For 6 crystals of space group P4, the table lists mean nearest-neighbour distance and band gap as calculated at the r2SCAN level in the unnamed plane-wave code. Unlike the other columns, the mean atomic mass is fixed by the formula.

```
crystal	mean atomic mass (u)	mean nearest-neighbour distance (Å)	band gap (eV)
MoSe3O12	32.80	1.699	0.28
W3MoSe12	99.70	2.347	0.67
WMo3O12	41.48	1.800	0.90
WMo2TeO12	43.46	1.848	1.00
W3MoS12	64.51	2.189	1.10
W3MoO12	52.47	1.811	1.15
```

Where the mean nearest-neighbour distance is larger, the mean atomic mass tends to be higher too. WMo2TeO12 and W3MoO12 go against this: WMo2TeO12 has the larger mean nearest-neighbour distance of the two (1.848 Å against 1.811 Å), yet its mean atomic mass is lower (43.46 u against 52.47 u). Down the group, the mean nearest-neighbour distance grows steadily: W3MoO12 1.811 Å, W3MoS12 2.189 Å, W3MoSe12 2.347 Å.